Calculated density, effective electron mass and mean nearest-neighbour distance for crystals of space group R3

Here we list density, effective electron mass and mean nearest-neighbour distance for 10 crystals of space group R3. The calculations used PBE and were run in CP2K 2026.2. Note on mean atomic mass: it is derived from the formula alone.

```
crystal     density (g/cm³)  electron mass (mₑ)  mean atomic mass (u)  mean nearest-neighbour distance (Å)
Sc2AlGaO6              4.41               2.606                    28                                 1.96
Mg2SiSnO6              4.63               0.353                    29                                 1.90
Al2GeSnO6              5.30               0.721                    34                                 1.96
Ti2ZnCdO6              5.35               2.455                    37                                 1.94
Mg2HfGeO6              5.96               0.431                    40                                 1.98
LiNb2AgO6              5.14               2.047                    40                                 1.98
MgZnSn2O6              5.82               0.218                    42                                 2.07
AlInGeSnO6             5.84               1.129                    43                                 1.99
LiTa2AgO6              8.08               0.930                    57                                 2.00
Lu2InSbO6              7.90               1.382                    68                                 2.20
```

LiTa2AgO6 has the highest density in the table, 8.08 g/cm³. Sc2AlGaO6 has the lowest density, 4.41 g/cm³. The table shows a trend. Where the mean atomic mass is higher, the density is mostly higher. The trend does not hold for LiNb2AgO6 and Ti2ZnCdO6. Mean atomic mass: 40 u for LiNb2AgO6, 37 u for Ti2ZnCdO6. Density: 5.14 g/cm³ for LiNb2AgO6, 5.35 g/cm³ for Ti2ZnCdO6. So LiNb2AgO6 has the higher mean atomic mass, but its density is lower. LiNb2AgO6 has heavier atoms than Ti2ZnCdO6, but a lower density. The atoms in LiNb2AgO6 are spread over more space: 12.8 Å³ per atom, compared with 11.5 Å³. That accounts for the difference. Some of these crystals exist only on paper. The calculations do not show which ones can be made.